## Computed maximum shift of a host atom and defect formation energy for a set of point defects in crystals that contain oxygen

Calculations with SevenNet-0 in SevenNet supply the maximum shift of a host atom and defect formation energy of the 11 point defects in crystals that contain oxygen gathered in the following table.

```
crystal    crystal structure                                                                             defect  max. shift of a host atom (Å)  defect formation energy (eV)
SiO2                      P1                                                   F interstitial, cell of 25 atoms                            1.2                         −0.15
TaAlN2O                   Cc                                                   O interstitial, cell of 41 atoms                            0.3                          0.13
MgZnCd2O4                 Pm                                                   O interstitial, cell of 33 atoms                            0.9                          1.28
TaAsO5                  Pnma                                          O vacancy (site 4 of 4), cell of 27 atoms                            2.6                          2.00
NbO2                  I4_1/a                                                       Nb vacancy, cell of 23 atoms                            0.4                          2.53
Y2TaNbO8                  C2                                                  Nb interstitial, cell of 25 atoms                            0.4                          3.84
Sc2AlGaO6                 R3                                  Ga-on-Sc antisite (site 1 of 2), cell of 40 atoms                            0.1                          4.09
SrCaTi2O6              I-42m                                          O vacancy (site 2 of 2), cell of 39 atoms                            0.2                          4.98
Mg2TiGeO6                 R3                                                  Ge interstitial, cell of 41 atoms                            0.7                          5.95
ZrHfO4                 P-4m2  O vacancy (next to 2 Hf), +1% biaxial strain in the (001) plane, cell of 23 atoms                            0.2                          6.46
HfO2                  P2_1/c                                          O vacancy (4-fold site), cell of 23 atoms                            0.1                          7.25
```

Crystals with a higher defect formation energy mostly have a smaller maximum shift of a host atom. An exception appears with the Ge interstitial in Mg2TiGeO6 and the O interstitial in TaAlN2O. Although the Ge interstitial in Mg2TiGeO6 has the higher defect formation energy (5.95 eV against 0.13 eV), its maximum shift of a host atom of 0.7 Å is larger than the 0.3 Å of the O interstitial in TaAlN2O. Between the F interstitial in SiO2 and the O vacancy in HfO2 lies the full spread in defect formation energy, from −0.15 eV to 7.25 eV. The energies listed are for neutral defects, with atoms exchanged with the pure elements.